Change in volume per atom, maximum gap near the Fermi level, substitution energy and distance to the site's neighbours of point defects in crystals that contain sulfur

The table below lists the change in volume per atom, maximum gap near the Fermi level, substitution energy and distance to the site's neighbours of 6 point defects in crystals that contain sulfur. I calculated all values with PBEsol in GPAW.

| crystal | crystal structure | defect | change in volume (%) | max. gap near the Fermi level (eV) | substitution energy (eV) | mean distance to neighbours (Å) |
|---|---|---|---|---|---|---|
| Pb2TeS | R-3m | Se-doped, cell of 28 atoms | 0.72 | 0.3 | 0.0 | 3.051 |
| Na3AsS4 | I-43m | Sn-doped, cell of 32 atoms | 0.65 | 1.4 | 0.3 | 2.395 |
| Zn6TeSeS4 | R3 | Al-doped, cell of 24 atoms | 1.50 | 1.3 | 1.0 | 2.392 |
| ZnS | wurtzite | Al-doped, cell of 36 atoms | 0.77 | 2.1 | 1.1 | 2.288 |
| CuBS2 | I-42d | Si-doped, cell of 32 atoms | 2.57 | 1.5 | 1.7 | 2.161 |
| MgZnAl4S8 | F-43m | Pb-doped, cell of 28 atoms | 3.72 | 0.6 | 3.1 | 2.709 |

No crystal in the table has a distance to the site's neighbours above that of Se-doped Pb2TeS (3.051 Å) or below that of Si-doped CuBS2 (2.161 Å). On the whole, distance to the site's neighbours falls as maximum gap near the Fermi level rises in this table, though not in every case. Not every pair fits. The distance to the site's neighbours of Sn-doped Na3AsS4 is larger than that of Al-doped Zn6TeSeS4 (2.395 Å against 2.392 Å), although the maximum gap near the Fermi level of Sn-doped Na3AsS4 is larger (1.4 eV against 1.3 eV). All defects here are neutral. Their energies refer to atoms exchanged with the pure elements.